Calculated band gap and mean nearest-neighbour distance of single layers that contain sulfur

We begin with a table of 11 single layers that contain sulfur, giving the band gap and mean nearest-neighbour distance of each as calculated with RPBE in the program GPAW.

```
crystal    band gap (eV)  mean nearest-neighbour distance (Å)
ReMoS4               0.0                                 2.40
Re2SeS3              0.0                                 2.43
Mo2SeS3              1.5                                 2.44
TiS2                 0.2                                 2.45
ScInS3               1.2                                 2.49
GeSeS                0.2                                 2.51
TiTeS                0.0                                 2.56
HfPtTe2S2            0.2                                 2.57
HfSnSe2S2            0.0                                 2.61
SnSeS                1.1                                 2.67
SnTeS                0.0                                 2.77
```

The largest mean nearest-neighbour distance in the table belongs to SnTeS, at 2.77 Å, and the smallest to ReMoS4, at 2.40 Å. In this table there is no clear relation between the band gap and the mean nearest-neighbour distance.